For 8 crystals of space group P4/mmm, I calculated the density of states near the Fermi level and Fermi velocity with PBE as implemented in FLEUR. The results are collected in the following table. The structures used here are those obtained from an earlier relaxation with PBEsol. I derived the mean atomic mass from the chemical formula, not from the calculations.

| crystal | mean atomic mass (u) | DOS within 0.2 eV of the Fermi level (states/eV per atom) | mean Fermi velocity (×10⁵ m/s) |
|---|---|---|---|
| Mn2ZnNi | 58.49 | 0.6 | 3.0 |
| TaAl3 | 65.47 | 0.4 | 6.1 |
| Ti2AlIr | 78.73 | 1.0 | 3.1 |
| TaSF2 | 62.75 | 0.5 | 5.1 |
| ScVNi2 | 53.32 | 1.3 | 2.4 |
| Mn2NiPt | 90.91 | 0.7 | 4.1 |
| Mn2FeNi | 56.10 | 0.9 | 2.4 |
| InCdTeSe | 108.45 | 0.2 | 11.4 |

There is a general tendency for the density of states near the Fermi level to be lower when the Fermi velocity is higher. The tendency does not hold for Ti2AlIr and Mn2ZnNi. The Fermi velocity of Ti2AlIr is higher (3.1 ×10⁵ m/s, against 3.0 ×10⁵ m/s for Mn2ZnNi). Its density of states near the Fermi level is higher (1.0 states/eV per atom, against 0.6 states/eV per atom).